# Crystals with the Heusler structure that contain mercury: calculated lattice parameter a and formation energy

We calculate the lattice parameter a and formation energy of 15 crystals with the Heusler structure that contain mercury with PBE, using VASP, and collect the results in the table below.

| crystal | a (Å) | formation energy (eV/atom) |
|---|---|---|
| Eu2AlHg | 7.6866 | -0.3969 |
| LaMgHg2 | 7.4452 | -0.5015 |
| CdFe2Hg | 6.4434 | 0.5530 |
| CdCo2Hg | 6.2985 | 0.4975 |
| CuHg2Sn | 7.0979 | 0.2901 |
| La2ZnHg | 7.7001 | -0.3983 |
| Li2MgHg | 6.6034 | -0.2666 |
| Eu2CdHg | 7.8111 | -0.4723 |
| Mn2CdHg | 6.5865 | 0.2720 |
| TiHgPt2 | 6.4813 | -0.4052 |
| LiMg2Hg | 6.7830 | -0.2682 |
| Y2ZnHg | 7.3240 | -0.4315 |
| ScAuHg2 | 6.8867 | -0.3186 |
| LuMgHg2 | 7.0955 | -0.4266 |
| Ti2CdHg | 6.7120 | 0.0536 |

As the lattice parameter a rises, the formation energy tends to fall. Compare CuHg2Sn and TiHgPt2: the lattice parameter a is 7.0979 Å for CuHg2Sn and 6.4813 Å for TiHgPt2, while the formation energy is 0.2901 eV/atom and -0.4052 eV/atom. So CuHg2Sn has the larger lattice parameter a but a higher formation energy.

The mean formation energy is 0.1808 eV/atom for the 5 crystals that contain cadmium and -0.3123 eV/atom for the rest. Compare CuHg2Sn with LuMgHg2. Their lattice parameters a almost match, at 7.0979 Å and 7.0955 Å, while their formation energies differ clearly, at 0.2901 eV/atom and -0.4266 eV/atom.